We calculated the elastic constant C44 and longitudinal speed of sound of 15 crystals that contain magnesium with PET-OMAD-S as implemented in UPET, and the values are collected in the table.

| crystal | structure | C44 (GPa) | longitudinal speed of sound (km/s) |
|---|---|---|---|
| RbMgBi | P4/nmm | 8.75 | 2.551 |
| Mg2CdHgTe4 | P3m1 | 9.88 | 3.148 |
| MgCd3Te4 | P-4m2 | 17.26 | 3.221 |
| CsKMgSe2 | P-4m2 | 7.71 | 3.358 |
| MgZnTe2 | R3m | 12.97 | 3.616 |
| MgCd2Se3 | P3m1 | 11.94 | 3.706 |
| BaMgGa3 | I-4m2 | 35.69 | 3.824 |
| MgScSe2I | I-4m2 | 14.81 | 3.882 |
| Mg3Cd3Se5S | P3m1 | 12.03 | 3.938 |
| MgZn2 | cubic Laves | 42.93 | 4.588 |
| KMgP | P4/nmm | 14.72 | 5.188 |
| Mg8TeSe4S3 | R-3m | 43.18 | 5.598 |
| Mg2ZnGeS4 | P4mm | 40.61 | 6.045 |
| Mg6WSO12 | R-3 | 81.28 | 7.433 |
| Mg3ScB8 | P6/mmm | 89.41 | 10.805 |

Among these crystals, the elastic constant C44 reached its maximum of 89.41 GPa for Mg3ScB8 and its minimum of 7.71 GPa for CsKMgSe2. The elastic constant C44 tended to be higher where the longitudinal speed of sound was higher, with some exceptions. An exception was Mg3Cd3Se5S, whose longitudinal speed of sound of 3.938 km/s exceeded the 3.221 km/s of MgCd3Te4, while its elastic constant C44 of 12.03 GPa was lower than the 17.26 GPa of MgCd3Te4.